Band gap and lattice parameter a across crystals of space group Pm-3m that contain fluorine

We calculate the band gap and lattice parameter a of 10 crystals of space group Pm-3m that contain fluorine with r2SCAN in the unnamed code and collect the values in the table below. The mean atomic mass does not come from the calculations. It follows from the formula.

```
crystal  band gap (eV)  mean atomic mass (u)  a (Å)
Cs3RbF4            6.0                    70   5.93
CaPb3F8            4.8                    68   5.80
Ca3PbF8            5.5                    40   5.57
Cs3KF4             5.9                    64   5.89
CaCd3F8            4.4                    44   5.40
Ca3CdF8            5.9                    32   5.43
Ca3ZnF8            5.9                    28   5.33
CsRb3F4            5.9                    58   5.75
CaZn3F8            4.6                    32   5.10
CsK3F4             5.8                    41   5.56
```

A larger lattice parameter a tends to go with a higher mean atomic mass. Compare Ca3PbF8 with CaCd3F8: Ca3PbF8 has the larger lattice parameter a (5.57 Å versus 5.40 Å) but the lower mean atomic mass (40 u versus 44 u). Of the crystals, 6 contain calcium. Their mean lattice parameter a is 5.44 Å, compared with 5.78 Å for the rest.